Table of minimum direct gaps for crystals that contain aluminium

Calculations with GLLB-SC in GPAW were carried out for 16 crystals that contain aluminium, and the resulting minimum direct gaps are tabulated below. Prior to these calculations, the structures had been relaxed with PBE. The mean atomic mass column follows directly from the formula, not from the calculations.

```
crystal,minimum direct gap (eV),mean atomic mass (u)
ScAlSi2O7 (C2),8.151,22
SrZrAl2O6 (Imm2),6.324,33
ScAl2N3 (Cm),5.856,23
AlInO3 (Cc),4.941,38
YAl4GaN6 (Cm),4.821,29
AlInO3 (P6_3/mmc),4.650,38
ZrAl2PbO6 (R32),4.598,45
Sc2Al3BN6 (P3m1),4.392,22
AlAgO2 (R-3m),3.898,42
AlIn3O6 (R3),3.600,47
NbAlPb2O6 (P4/mmm),2.225,63
Al2GaAs3 (P3m1),1.679,58
AlB4SbAs4 (Cm),1.317,49
Al4Sb3As (Amm2),1.171,69
AlBAs2 (P-4m2),1.095,47
AlIn3As2P2 (Pmm2),1.044,73
```

Where the minimum direct gap is larger, the mean atomic mass is usually lower. AlInO3 (Cc) does not follow this tendency. Compared with Sc2Al3BN6, it has the larger minimum direct gap (4.941 eV against 4.392 eV), but the higher mean atomic mass (38 u against 22 u). The tendency is likewise not followed by NbAlPb2O6 when compared with AlBAs2. With 2.225 eV against 1.095 eV, the minimum direct gap of NbAlPb2O6 is larger, while its mean atomic mass of 63 u is higher than the mean atomic mass of 47 u found for AlBAs2.